Elastic constant C11, volume per atom, elastic constant C13 and elastic constant C33 for crystals that contain bismuth

For 12 crystals that contain bismuth, I calculated the elastic constant C11, volume per atom, elastic constant C13 and elastic constant C33 with PET-OMat-S, using UPET. The values are collected below.

```json
[
  {"crystal": "Mg2Bi", "structure": "P6/mmm", "C11 (GPa)": 67, "volume per atom (Å³)": 26.3, "C13 (GPa)": -2, "C33 (GPa)": 130.31},
  {"crystal": "Cd2BiAsSe6", "structure": "P31m", "C11 (GPa)": 48, "volume per atom (Å³)": 27.1, "C13 (GPa)": 15, "C33 (GPa)": 28.69},
  {"crystal": "K3TaBi2O9", "structure": "P4/mmm", "C11 (GPa)": 272, "volume per atom (Å³)": 14.8, "C13 (GPa)": 17, "C33 (GPa)": 240.52},
  {"crystal": "CaLiBi", "structure": "P4/nmm", "C11 (GPa)": 69, "volume per atom (Å³)": 26.9, "C13 (GPa)": 20, "C33 (GPa)": 43.46},
  {"crystal": "Al3Ga3BiAs5", "structure": "P3m1", "C11 (GPa)": 101, "volume per atom (Å³)": 25.2, "C13 (GPa)": 31, "C33 (GPa)": 113.43},
  {"crystal": "Al3BiSb2", "structure": "I-4m2", "C11 (GPa)": 85, "volume per atom (Å³)": 31.3, "C13 (GPa)": 33, "C33 (GPa)": 69.18},
  {"crystal": "InBi", "structure": "P4/nmm", "C11 (GPa)": 58, "volume per atom (Å³)": 31.4, "C13 (GPa)": 33, "C33 (GPa)": 41.00},
  {"crystal": "CuAuSnBi", "structure": "P3m1", "C11 (GPa)": 87, "volume per atom (Å³)": 22.9, "C13 (GPa)": 54, "C33 (GPa)": 108.38},
  {"crystal": "In2Pd2Bi", "structure": "P3m1", "C11 (GPa)": 103, "volume per atom (Å³)": 22.4, "C13 (GPa)": 64, "C33 (GPa)": 93.08},
  {"crystal": "LaInRh2Bi", "structure": "I4mm", "C11 (GPa)": 90, "volume per atom (Å³)": 23.6, "C13 (GPa)": 70, "C33 (GPa)": 117.98},
  {"crystal": "ScAl2BiO6", "structure": "R3", "C11 (GPa)": 331, "volume per atom (Å³)": 10.7, "C13 (GPa)": 73, "C33 (GPa)": 241.65},
  {"crystal": "ScRuBi2O6", "structure": "R3", "C11 (GPa)": 201, "volume per atom (Å³)": 13.4, "C13 (GPa)": 81, "C33 (GPa)": 118.22}
]
```

At the upper end of the volume per atom values is InBi with 31.4 Å³. At the lower end is ScAl2BiO6 with 10.7 Å³. As a rule, though not without exceptions, a larger volume per atom goes together with a lower elastic constant C11 in this table. This does not hold for Al3Ga3BiAs5 and CuAuSnBi. Although the volume per atom of Al3Ga3BiAs5 is larger (25.2 Å³ compared with 22.9 Å³), its elastic constant C11 is higher (101 GPa compared with 87 GPa). A comparison of Al3BiSb2 with Mg2Bi also runs against the trend. With 31.3 Å³ against 26.3 Å³, Al3BiSb2 has the larger volume per atom, but its elastic constant C11 of 85 GPa is higher than that of Mg2Bi, which is 67 GPa. The 3 crystals that contain oxygen have a mean volume per atom of 13.0 Å³, against 26.3 Å³ for the others.